This brief collects calculated values of surface energy and work function for 10 films with (10-10) faces. All calculations were done with r2SCAN in VASP 6.6.1.

| crystal | crystal structure | film | surface energy (J/m²) | work function (eV) |
|---|---|---|---|---|
| AlAgO2(10-10) | R-3m | 5.8 Å | 2.6 | 5.8 |
| LiC6(10-10) | P6/mmm | 7.5 Å | 4.0 | 5.7 |
| Cu3Ge(10-10) | P6_3/mmc | 13.6 Å | 1.1 | 4.7 |
| Zn2Ag(10-10) | P6_3/mmc | 13.1 Å | 1.0 | 4.3 |
| HfTiN2(10-10) | P-3m1 | 6.2 Å | 2.7 | 4.0 |
| Zn5Au(10-10) | P-62m | 8.2 Å | 1.0 | 4.0 |
| ZrHfC2(10-10) | R-3m | 4.7 Å | 4.2 | 3.9 |
| Sc2CO(10-10) | R-3m | 4.6 Å | 2.8 | 3.8 |
| ScOs2(10-10) | P6_3/mmc | 8.9 Å | 2.6 | 3.7 |
| Mg2Pb(10-10) | CdI2 type | 5.9 Å | 0.5 | 3.5 |

The work function ranges from 3.5 eV for Mg2Pb(10-10) to 5.8 eV for AlAgO2(10-10). The surface energy does not follow the work function in any clear way across this set.